## Table of band gap, surface energy and ionisation energy for films with (100) faces that contain oxygen

For 8 films with (100) faces that contain oxygen I calculated the band gap, surface energy and ionisation energy with HSE06, using the unnamed code. The results are in the table below.

| crystal | crystal structure | film | band gap (eV) | surface energy (J/m²) | ionisation energy (eV) |
|---|---|---|---|---|---|
| LaBiTeO2(100) | I4mm | 4.0 Å | 2.3 | 0.5 | 4.78 |
| TeO2(100) | P2_12_12_1 | 10.7 Å | 3.9 | 0.5 | 7.41 |
| Bi2SO2(100) | Pnnm | 5.7 Å | 2.0 | 0.5 | 5.77 |
| ZnGeO3(100) | Pnma | 5.1 Å | 3.1 | 0.9 | 7.31 |
| Ca2PtO4(100) | Pbam | 8.6 Å | 1.5 | 2.0 | 5.12 |
| Pb3O4(100) | Pbam | 6.8 Å | 2.7 | 0.2 | 6.75 |
| HfO2(100) | P2_1/c | 10.0 Å | 5.3 | 1.8 | 8.26 |
| Zn2GaNO2(100) | Cmc2_1 | 4.8 Å | 3.0 | 0.9 | 6.10 |

Band gap ranges from 1.5 eV for Ca2PtO4(100) up to 5.3 eV for HfO2(100). Crystals with a larger band gap mostly have a higher ionisation energy as well, though not in every case. One case against the trend: for LaBiTeO2(100) the band gap is 2.3 eV and the ionisation energy is 4.78 eV, for Bi2SO2(100) the band gap is 2.0 eV and the ionisation energy is 5.77 eV. The larger band gap here comes with the lower ionisation energy.